### Table: elastic constant C12, effective electron mass and refractive index of crystals that contain thallium

For 6 crystals that contain thallium, the elastic constant C12, effective electron mass and refractive index were calculated with PBEsol using Quantum ESPRESSO 7.5. The results are tabulated below.

```json
[
  {"crystal": "KTlBr2 (P-3m1)", "C12 (GPa)": 14.77, "electron mass (mₑ)": 0.37, "long-wavelength refractive index": 1.90},
  {"crystal": "KTlI2 (P-3m1)", "C12 (GPa)": 12.70, "electron mass (mₑ)": 0.34, "long-wavelength refractive index": 2.04},
  {"crystal": "TlBr (rock salt)", "C12 (GPa)": 7.12, "electron mass (mₑ)": 0.29, "long-wavelength refractive index": 2.33},
  {"crystal": "TlI (rock salt)", "C12 (GPa)": 3.65, "electron mass (mₑ)": 0.27, "long-wavelength refractive index": 2.58},
  {"crystal": "Tl2BrCl (P4/mmm)", "C12 (GPa)": 21.97, "electron mass (mₑ)": 0.22, "long-wavelength refractive index": 2.50},
  {"crystal": "TlCl (CsCl type)", "C12 (GPa)": 22.71, "electron mass (mₑ)": 0.21, "long-wavelength refractive index": 2.43}
]
```

The table showed a tendency for the effective electron mass to be smaller in crystals whose refractive index was higher. TlI and TlCl were one exception. Although TlI had the higher refractive index (2.58, against 2.43 for TlCl), its effective electron mass of 0.27 mₑ was larger than the 0.21 mₑ of TlCl. TlI came out with the highest refractive index (2.58), while KTlBr2 had the lowest refractive index (1.90).